The table lists change in volume per atom and density of states near the Fermi level for 7 beryllium-doped crystals. All values were calculated with r2SCAN in VASP.

| crystal | crystal structure | defect | change in volume (%) | DOS within 0.4 eV of the Fermi level (states/eV per atom) |
|---|---|---|---|---|
| WSi2 | I4/mmm | Be-doped, cell of 27 atoms | -0.74 | 0.21 |
| NiSi2 | fluorite | Be-doped, cell of 24 atoms | 0.50 | 0.27 |
| Al | I4/mmm | Be-doped, cell of 36 atoms | -1.17 | 0.33 |
| IrO2 | P4_2/mnm | Be-doped, cell of 24 atoms | -3.38 | 0.44 |
| FeCo | CsCl type | Be-doped, cell of 32 atoms | -0.56 | 0.49 |
| Fe | bcc | Be-doped, cell of 32 atoms | -1.23 | 0.75 |
| Ru | hcp | Be-doped, cell of 36 atoms | -0.59 | 0.81 |

Be-doped NiSi2 has the largest change in volume per atom in the table, 0.50 %. Be-doped IrO2 has the smallest, -3.38 %. No clear link between density of states near the Fermi level and change in volume per atom appears here.